### Computed elastic constant C13, Poisson's ratio and Debye temperature across crystals of space group R-3m

Set: 12 crystals of space group R-3m. Quantities: elastic constant C13, Poisson's ratio and Debye temperature. Source: PBEsol calculations in the unnamed plane-wave code.

| crystal | C13 (GPa) | Poisson's ratio | elastic Debye temperature (K) |
|---|---|---|---|
| Rb4PdPt | 9.9 | 0.301 | 112.73 |
| RePbF6 | 46.6 | 0.424 | 163.87 |
| LiInTe2 | 20.7 | 0.252 | 206.42 |
| MgIn | 34.7 | 0.315 | 229.67 |
| Lu2C | 24.1 | 0.276 | 241.05 |
| NaSbSe2 | 24.2 | 0.255 | 242.75 |
| In2AsP | 62.5 | 0.317 | 267.42 |
| Cu5Pt3 | 143.5 | 0.349 | 316.54 |
| MgSn3C4N8 | 60.2 | 0.343 | 347.57 |
| HfNbSi2 | 123.9 | 0.322 | 349.55 |
| KSbO2 | 48.9 | 0.289 | 367.79 |
| MgAl | 38.2 | 0.308 | 412.02 |

In most cases, where the Poisson's ratio is higher, the elastic constant C13 is higher. Compare Rb4PdPt and NaSbSe2. Rb4PdPt has the higher Poisson's ratio, 0.301 against 0.255. Its elastic constant C13, 9.9 GPa, is still lower than the 24.2 GPa of NaSbSe2. RePbF6 and In2AsP are another exception. RePbF6 has the higher Poisson's ratio, 0.424 against 0.317. Yet its elastic constant C13 is lower, 46.6 GPa against 62.5 GPa. Top of the range in Poisson's ratio: RePbF6, 0.424. Bottom: LiInTe2, 0.252. Poisson's ratio: 0.317 for In2AsP, 0.322 for HfNbSi2. Elastic constant C13: 62.5 GPa and 123.9 GPa. Close in the first, clearly apart in the second.